This table covers 7 crystals of space group P-62m. Their effective electron mass, Poisson's ratio and density come from PBEsol calculations run in the unnamed code.

```
crystal  electron mass (mₑ)  Poisson's ratio  density (g/cm³)
Ca6SeS5                0.49            0.237             2.87
Mg6SeS5                0.41            0.255             2.97
Mg6Se5S                0.25            0.267             4.00
BaSr5O6                0.69            0.284             5.44
Sc5GaN6                0.44            0.323             4.10
ThCs2F6                0.98            0.326             5.97
Cd6SeS5                0.09            0.410             6.19
```

In most pairs, the crystal with the higher density also has the higher Poisson's ratio. BaSr5O6 and Sc5GaN6 run against this tendency: BaSr5O6 has the higher density (5.44 g/cm³ against 4.10 g/cm³), yet its Poisson's ratio is lower, 0.284 against 0.323. Of all entries, Cd6SeS5 reaches the highest Poisson's ratio (0.410) and Ca6SeS5 the lowest (0.237).